Survey of density and volume per atom across crystals with the Heusler structure

The density and volume per atom tabulated here were calculated for 17 crystals with the Heusler structure. The calculations used SevenNet-l3i5 and were run in SevenNet 0.13.0. Unlike the other columns, the mean atomic mass is taken from the formula rather than from the calculations.

| crystal | density (g/cm³) | volume per atom (Å³) | mean atomic mass (u) |
|---|---|---|---|
| TbInAu2 | 12.813 | 21.633 | 167 |
| LiY2Ru | 5.610 | 21.151 | 71 |
| MgSc2Al | 2.797 | 20.959 | 35 |
| Li2LuIn | 6.486 | 19.436 | 76 |
| LiMg2Ag | 3.630 | 18.689 | 41 |
| Ta2WMo | 15.684 | 16.984 | 160 |
| MnPd2Sb | 9.546 | 16.941 | 97 |
| LiMg2Pt | 6.228 | 16.708 | 63 |
| Ta2RuW | 16.205 | 16.569 | 162 |
| MnInPd2 | 9.600 | 16.544 | 96 |
| Ta2OsMo | 16.326 | 16.480 | 162 |
| TaAgRu2 | 12.779 | 15.949 | 123 |
| CuPd2Sn | 10.339 | 15.864 | 99 |
| TiAlRu2 | 8.120 | 14.160 | 69 |
| MnNi2Sb | 8.769 | 13.922 | 74 |
| NiCu2Sn | 9.090 | 13.906 | 76 |
| MnAlCo2 | 7.171 | 11.566 | 50 |

The largest volume per atom in the table belongs to TbInAu2 (21.633 Å³). The smallest volume per atom belongs to MnAlCo2 (11.566 Å³). In this table the volume per atom and the density vary without any obvious connection to one another. Density is the mean atomic mass divided by the volume per atom. With mass in u and volume in Å³, multiplying by 1.6605 gives g/cm³. MnInPd2 and Ta2OsMo have almost the same volume per atom (16.544 Å³ and 16.480 Å³) but a clearly different density (9.600 g/cm³ and 16.326 g/cm³).